For 8 crystals of space group F-43m, we calculated the effective hole mass and band gap with PBEsol, using VASP 6.6.1. The results are collected in the table.

```
crystal     hole mass (mₑ)  band gap (eV)
Si5GeN8               0.77          3.415
ZrHfSnPbO6            0.42          1.970
RbKPtCl6              2.46          1.748
Ag4WMoO8              2.17          1.629
Cu8SeSO2              0.40          1.179
CsRbTl2Cl6            0.57          0.692
CsKAgBiI6             0.30          0.611
Al2SbAs               0.19          0.450
```

In most cases, the crystals whose band gap is larger are also those whose effective hole mass is larger. Si5GeN8 and RbKPtCl6 go against this tendency. The band gap is 3.415 eV for Si5GeN8 and 1.748 eV for RbKPtCl6, so it is larger for Si5GeN8, but the effective hole mass of Si5GeN8 is smaller: 0.77 mₑ compared with 2.46 mₑ. The largest effective hole mass in the table belongs to RbKPtCl6 and the smallest effective hole mass to Al2SbAs.

Keep in mind that PBEsol usually gives band gaps that are smaller than measured.